Values of density of states near the Fermi level and Fermi velocity for 19 crystals of two elements are given below. They were computed with FLEUR MaX-R8.1 using PBEsol. Input structures: relaxed with r2SCAN. Mean atomic masses are obtained from the formulas and are independent of the calculations.

| crystal | DOS within 0.2 eV of the Fermi level (states/eV per atom) | mean atomic mass (u) | mean Fermi velocity (×10⁵ m/s) |
|---|---|---|---|
| Au3Pd (I4/mmm) | 0.3 | 174.33 | 9.0 |
| InP (rock salt) | 0.5 | 72.90 | 7.4 |
| Cu2Ag (P-3m1) | 0.3 | 78.32 | 11.0 |
| Ag3Bi (Pmm2) | 0.3 | 133.15 | 9.6 |
| Mn3Pb (Cu3Au type) | 1.4 | 93.00 | 2.3 |
| TaAu (P4/nmm) | 1.0 | 188.96 | 2.9 |
| NbGe2 (I4/mmm) | 0.3 | 79.39 | 6.8 |
| InSb (rock salt) | 0.6 | 118.29 | 9.8 |
| CdAg (CsCl type) | 0.3 | 110.14 | 15.0 |
| Cu3Ag (I4/mmm) | 0.3 | 74.63 | 10.9 |
| GaSi (I-4m2) | 0.4 | 48.90 | 11.3 |
| VN (rock salt) | 0.8 | 32.47 | 4.4 |
| InPd (CsCl type) | 0.4 | 110.62 | 9.7 |
| InAs (rock salt) | 0.6 | 94.87 | 8.3 |
| TaCo (WC type) | 1.4 | 119.94 | 2.7 |
| IrMo (Pmma) | 0.7 | 144.09 | 5.6 |
| LiIn (Fd-3m) | 0.2 | 60.88 | 6.0 |
| VW3 (Fm-3m) | 0.4 | 150.62 | 7.3 |
| InMo3 (P4/mmm) | 0.7 | 100.67 | 3.3 |

The largest value of Fermi velocity belongs to CdAg (15.0 ×10⁵ m/s), the smallest to Mn3Pb (2.3 ×10⁵ m/s). Crystals with a higher density of states near the Fermi level tend to have a lower Fermi velocity. The tendency does not hold for InSb compared with LiIn. Although InSb has the higher density of states near the Fermi level (0.6 states/eV per atom, against 0.2 states/eV per atom for LiIn), its Fermi velocity of 9.8 ×10⁵ m/s is higher than the 6.0 ×10⁵ m/s of LiIn. Another case: GaSi has a higher density of states near the Fermi level than Au3Pd (0.4 states/eV per atom vs. 0.3 states/eV per atom), while the Fermi velocity of GaSi (11.3 ×10⁵ m/s) is higher than that of Au3Pd (9.0 ×10⁵ m/s). The 4 crystals that contain silver have a mean Fermi velocity of 11.6 ×10⁵ m/s. For the others, the mean is 6.5 ×10⁵ m/s.